Below are the densities of 15 crystals of space group Pnma. These were computed, not measured. We used MACE-MPA-0+D3(BJ) as run in MACE 0.3.16. We did not calculate the mean atomic mass. We read it off the chemical formula.

```
crystal   mean atomic mass (u)  density (g/cm³)
YCrO3                     37.8             5.57
LaLuS3                    82.0             5.83
NbVO5                     32.0             3.10
AsPO4                     28.3             3.64
SeO3                      31.7             5.06
CdBiS2Cl                  84.2             5.94
SrHfO3                    62.8             7.64
HgO                      108.3            10.62
Gd2Se2O                   97.7             7.43
Sb2Se3                    96.1             5.83
TeO3                      43.9             6.06
BaI2                     130.4             5.20
MgTiN2                    25.0             3.72
NbPO5                     29.1             3.21
TiNiGe                    59.7             7.29
```

The density ranged from 3.10 g/cm³ for NbVO5 to 10.62 g/cm³ for HgO. Density and mean atomic mass tended to rise together. A higher density usually came with a higher mean atomic mass. Compare SrHfO3 with BaI2. The density of SrHfO3 was 7.64 g/cm³, that of BaI2 was 5.20 g/cm³. The mean atomic mass came to 62.8 u and 130.4 u. So the mean atomic mass of SrHfO3 was lower, against the tendency. Why was BaI2 less dense than SrHfO3 despite its heavier atoms? Its atoms took up more room, 41.6 Å³ against 13.7 Å³. Density is mean atomic mass divided by volume per atom, so the volume settled it.